# Calculated degree of spin polarisation near the Fermi level, density of states near the Fermi level and maximum atomic spin moment of crystals of four elements

For 13 crystals of four elements, the degree of spin polarisation near the Fermi level, density of states near the Fermi level and maximum atomic spin moment given below were calculated with BLYP, using SIESTA. The crystal structures were relaxed beforehand with PBEsol, a different method from the one used for these values.

```
crystal    structure  degree of spin polarisation (%)  DOS within 0.2 eV of the Fermi level (states/eV per atom)  max. spin moment of an atom (μB)
MnCoNiPd        Pmm2                               49                                                       0.80                              3.32
FeCoNiPd        Pmmm                               63                                                       0.71                              2.90
CaZrFe2O6        R32                               71                                                       0.49                              2.51
Ca3VAs2C       P-6m2                               17                                                       0.57                              2.03
ZrHfVSe6        P3m1                               35                                                       0.52                              1.99
MnCo2NiB2         Cm                               23                                                       1.00                              1.97
CaY2CrO6         R-3                              100                                                       0.56                              1.88
SrCaRu2O6      Fm-3m                                4                                                       0.46                              1.11
ZrHfVO6         P3m1                              100                                                       0.30                              1.07
BaSrRu2O6      Fm-3m                                2                                                       0.50                              1.07
CaZrRu2O6        R32                               54                                                       0.53                              0.70
La2AlRuO6       I4/m                               86                                                       0.44                              0.65
ScGaCuO4         R3m                               68                                                       0.44                              0.51
```

The maximum atomic spin moment and the density of states near the Fermi level tend to increase together across the table. Contrary to this tendency, the density of states near the Fermi level of CaZrFe2O6 (0.49 states/eV per atom) is lower than that of CaY2CrO6 (0.56 states/eV per atom), even though the maximum atomic spin moment of CaZrFe2O6 (2.51 μB) is larger than that of CaY2CrO6 (1.88 μB). Among the crystals, the 3 that contain cobalt average 2.73 μB in maximum atomic spin moment, against 1.35 μB for the remainder. The maximum atomic spin moment ranges from 0.51 μB for ScGaCuO4 to 3.32 μB for MnCoNiPd.